Below are the density, bulk modulus, elastic constant C44 and elastic constant C13 of 8 crystals that contain tin. Each value was computed with MACE-MPA-0 in MACE.

<table>
<tr><th>crystal</th><th>structure</th><th>density (g/cm³)</th><th>bulk modulus (GPa)</th><th>C44 (GPa)</th><th>C13 (GPa)</th></tr>
<tr><td>Li4CdAu2Sn</td><td>R3m</td><td>7.772</td><td>51.52</td><td>16.7</td><td>24.4</td></tr>
<tr><td>CaSnSO2</td><td>P4/mmm</td><td>4.330</td><td>76.62</td><td>26.3</td><td>31.1</td></tr>
<tr><td>ZnAu2SnTe4</td><td>I-42m</td><td>6.897</td><td>39.64</td><td>12.9</td><td>35.5</td></tr>
<tr><td>ZnSnTeC</td><td>R3m</td><td>6.229</td><td>56.98</td><td>8.6</td><td>42.8</td></tr>
<tr><td>YVNi2Sn2</td><td>R3m</td><td>7.027</td><td>91.76</td><td>34.9</td><td>67.0</td></tr>
<tr><td>Ti12Zn2TlSn</td><td>P-6m2</td><td>6.178</td><td>112.05</td><td>42.5</td><td>69.6</td></tr>
<tr><td>Cu4SiSnO8</td><td>I-4</td><td>5.020</td><td>101.61</td><td>25.8</td><td>97.9</td></tr>
<tr><td>Ti2GeSnO6</td><td>P4/mmm</td><td>5.293</td><td>168.57</td><td>61.0</td><td>111.0</td></tr>
</table>

No crystal in the table exceeds the elastic constant C13 of Ti2GeSnO6, which is 111.0 GPa, and none falls below that of Li4CdAu2Sn, which is 24.4 GPa. With some exceptions, the crystals with higher elastic constants C13 are also those with higher bulk moduli. The tendency does not hold for ZnAu2SnTe4 and Li4CdAu2Sn. The elastic constant C13 of ZnAu2SnTe4, 35.5 GPa, is higher than that of Li4CdAu2Sn, 24.4 GPa, but its bulk modulus, 39.64 GPa, is lower than the 51.52 GPa of Li4CdAu2Sn. Of the crystals in the table, 3 contain oxygen. Their mean elastic constant C13 is 80.0 GPa, against 47.9 GPa for the remaining crystals.

Whether every crystal listed here can actually be made is not settled by such calculations, and some are known only on paper.